# Computed change in volume per atom and gap between filled and empty levels for a set of point defects in crystals that contain sodium

This table summarises the change in volume per atom and gap between filled and empty levels of 6 point defects in crystals that contain sodium. Each value comes from a PBE calculation run in GPAW.

\begin{tabular}{lrrrr}
\hline
crystal & crystal structure & defect & change in volume (\%) & gap between filled and empty levels (eV) \\
\hline
Na4AgCl5 & Immm & I-doped, cell of 30 atoms & 3.68 & 2.63 \\
NaYS2 & R-3m & Bi-doped, cell of 28 atoms & 0.97 & 2.53 \\
Cs2Na2PBr & P4mm & 25\% Pb & 24.47 & 0.27 \\
Na2TaNbO6 & C2 & 16.7\% Hg & 4.45 & 0.22 \\
NaH & I4/mmm & Ba-doped, +1\% biaxial strain in the (001) plane, cell of 32 atoms & 4.06 & 0.00 \\
NaLi2AgS2 & P-4m2 & Cd-doped, cell of 24 atoms & 3.67 & 0.00 \\
\hline
\end{tabular}

In this table, the gap between filled and empty levels and the change in volume per atom show no clear relationship.